## Calculated density, mean nearest-neighbour distance and band gap of crystals that contain lutetium

Each row of the table belongs to one of 8 crystals that contain lutetium and gives density, mean nearest-neighbour distance and band gap, calculated with revTPSS in VASP.

| crystal | structure | density (g/cm³) | mean nearest-neighbour distance (Å) | band gap (eV) |
|---|---|---|---|---|
| LuTe | rock salt | 9.38 | 2.9916 | 0.00 |
| LuS | rock salt | 8.99 | 2.6739 | 0.00 |
| LuNbO4 | P-4m2 | 8.45 | 2.0670 | 1.47 |
| CsLuS2 | R-3m | 6.05 | 2.8326 | 1.82 |
| LaLu2YO6 | Pm | 8.43 | 2.2138 | 3.57 |
| LuYAl2O6 | Fm-3m | 6.93 | 1.9888 | 2.99 |
| Lu4Sb3P | Pm-3m | 8.82 | 2.9547 | 0.00 |
| LaLuO3 | cubic perovskite | 8.33 | 2.2534 | 1.54 |

Taking the 4 crystals that contain oxygen as one group, their mean band gap is 2.39 eV, against 0.46 eV for the rest. As a rule, a larger band gap goes with a lower density in this table. LaLu2YO6 runs against this: its band gap is larger than that of CsLuS2 (3.57 eV against 1.82 eV), yet its density, 8.43 g/cm³, is higher than the 6.05 g/cm³ of CsLuS2.